## Calculated band gaps of crystals that contain oxygen

The table lists the band gaps of 11 crystals that contain oxygen, as calculated at the SCAN level with VASP. The crystal structures had been relaxed beforehand with r2SCAN. The mean atomic mass was determined from the formula of each crystal, not from the calculations.

| crystal | structure | mean atomic mass (u) | band gap (eV) |
|---|---|---|---|
| ZrO2 | Pca2_1 | 41 | 4.4 |
| BaHfSnPbO6 | P4mm | 74 | 3.1 |
| HfSn2Pb3O9 | Cmmm | 79 | 3.0 |
| LiLaTi2O6 | P4/mmm | 34 | 2.5 |
| ZrTiSnPbO6 | Imm2 | 56 | 1.9 |
| ZrGe2O6 | Immm | 37 | 1.2 |
| Ca4Bi2O | I4/mmm | 85 | 1.0 |
| Pd2PbO3 | Cmmm | 78 | 0.0 |
| K2TaBiO6 | P4/mmm | 56 | 0.0 |
| Bi2TeO2 | I4/mmm | 116 | 0.0 |
| CoNiO2 | R-3m | 37 | 0.0 |

A mean band gap of 0.3 eV is obtained for the 3 crystals that contain bismuth, compared with 2.0 eV for the rest. From the values obtained, no clear connection between the band gap and the mean atomic mass is found.